For 17 platinum vacancies, the maximum shift of a host atom and outward shift of the neighbours were calculated with r2SCAN in the unnamed plane-wave code. The results are listed in the table below.

| crystal | crystal structure | defect | max. shift of a host atom (Å) | mean outward shift of neighbours (Å) |
|---|---|---|---|---|
| CoNiPtSi3 | R3m | Pt vacancy, cell of 23 atoms | 0.06 | -0.02 |
| Pt | fcc | Pt vacancy, cell of 26 atoms | 0.07 | -0.07 |
| AuPt7 | Fm-3m | Pt vacancy (next to 12 Pt), cell of 31 atoms | 0.07 | -0.07 |
| AuPt | P4/mmm | Pt vacancy, cell of 31 atoms | 0.07 | -0.04 |
| PdPt2 | I4/mmm | Pt vacancy, cell of 26 atoms | 0.08 | -0.06 |
| Pd2Pt | P-3m1 | Pt vacancy, cell of 23 atoms | 0.09 | -0.04 |
| Sc2MnPt9 | P4/mmm | Pt vacancy (site 4 of 4), cell of 23 atoms | 0.09 | -0.03 |
| Al3Pt2 | P-3m1 | Pt vacancy, cell of 44 atoms | 0.10 | -0.01 |
| Sc4GaPt3 | R-3m | Pt vacancy (8-fold site), cell of 31 atoms | 0.10 | -0.02 |
| Ni5Pt2IrSi8 | Pm | Pt vacancy (next to 1 Ir, 2 Ni, 1 Pt and 6 Si), cell of 31 atoms | 0.18 | -0.07 |
| NiPt3Si4 | Pm | Pt vacancy (site 3 of 3), cell of 31 atoms | 0.22 | -0.10 |
| Pt4Si3Ge | Pm | Pt vacancy (site 1 of 4), cell of 31 atoms | 0.22 | -0.11 |
| PdPt3Si4 | Pm | Pt vacancy (site 1 of 3), cell of 31 atoms | 0.24 | -0.11 |
| Pt8Si5Ge3 | Pm | Pt vacancy (site 1 of 6), cell of 31 atoms | 0.28 | -0.09 |
| K2PtCl4 | P4/mmm | Pt vacancy, cell of 27 atoms | 0.31 | 0.31 |
| Pt3Te4Se2 | Cm | Pt vacancy (next to 1 Se and 5 Te), cell of 26 atoms | 0.37 | 0.09 |
| Al7AgPt5Ru2 | R3m | Pt vacancy (site 5 of 5), cell of 44 atoms | 1.71 | 0.04 |

Here the outward shift of the neighbours and the maximum shift of a host atom do not vary together in any recognizable way. Of the crystals listed, the Pt vacancy in Al7AgPt5Ru2 has the largest maximum shift of a host atom, 1.71 Å, and the Pt vacancy in CoNiPtSi3 has the smallest, 0.06 Å.